Computed density and mean nearest-neighbour distance of crystals that contain vanadium

The table below lists density and mean nearest-neighbour distance for 8 crystals that contain vanadium. These are calculated values, obtained with PBEsol+U using SIESTA 5.4.2.

| crystal | density (g/cm³) | mean nearest-neighbour distance (Å) |
|---|---|---|
| V2O5 (C2/c) | 4.267 | 1.720 |
| V2MoO8 (Cmm2) | 3.803 | 1.745 |
| NbVO5 (Cm) | 4.078 | 1.781 |
| TaVO5 (Pmn2_1) | 5.723 | 1.796 |
| TaNb2VO10 (P1) | 5.125 | 1.825 |
| V2ZnP4O14 (P-1) | 3.575 | 1.601 |
| V2CdP4O14 (P-1) | 3.762 | 1.615 |
| V2PbP4O14 (P-1) | 4.244 | 1.630 |

In most cases, a crystal whose mean nearest-neighbour distance is larger also has a density that is higher. The trend does not hold everywhere. V2MoO8 has a larger mean nearest-neighbour distance than V2PbP4O14 (1.745 Å vs. 1.630 Å), and still its density (3.803 g/cm³) is lower than that of V2PbP4O14 (4.244 g/cm³). Of all the entries, TaVO5 comes out with the highest density (5.723 g/cm³) and V2ZnP4O14 with the lowest (3.575 g/cm³). If you take only the 3 crystals that contain phosphorus, their mean density is 3.860 g/cm³. For the others it is 4.599 g/cm³.